### Computed lattice parameter a and density of selected crystals with the rock-salt structure

For 9 crystals with the rock-salt structure, the lattice parameter a and density given here were calculated with PBEsol+D3(BJ), using VASP. While the other quantities are calculated, the mean atomic mass is fixed by the chemical formula.

| crystal | mean atomic mass (u) | a (Å) | density (g/cm³) |
|---|---|---|---|
| KI | 83.0 | 6.85 | 3.4 |
| SnS | 75.4 | 5.68 | 5.5 |
| EuS | 92.0 | 5.63 | 6.8 |
| NaCl | 29.2 | 5.50 | 2.3 |
| InP | 72.9 | 5.40 | 6.2 |
| WGe | 128.2 | 5.06 | 13.2 |
| WC | 97.9 | 4.32 | 16.1 |
| GaN | 41.9 | 4.19 | 7.5 |
| CoO | 37.5 | 4.12 | 7.1 |

Of all entries, the lattice parameter a is largest for KI and smallest for CoO, the values being 6.85 Å and 4.12 Å respectively. Crystals with a larger lattice parameter a tend, on the whole, to have a lower density. An exception is SnS compared with NaCl: its lattice parameter a is larger, 5.68 Å against 5.50 Å, yet its density, 5.5 g/cm³, is higher than the 2.3 g/cm³ of NaCl.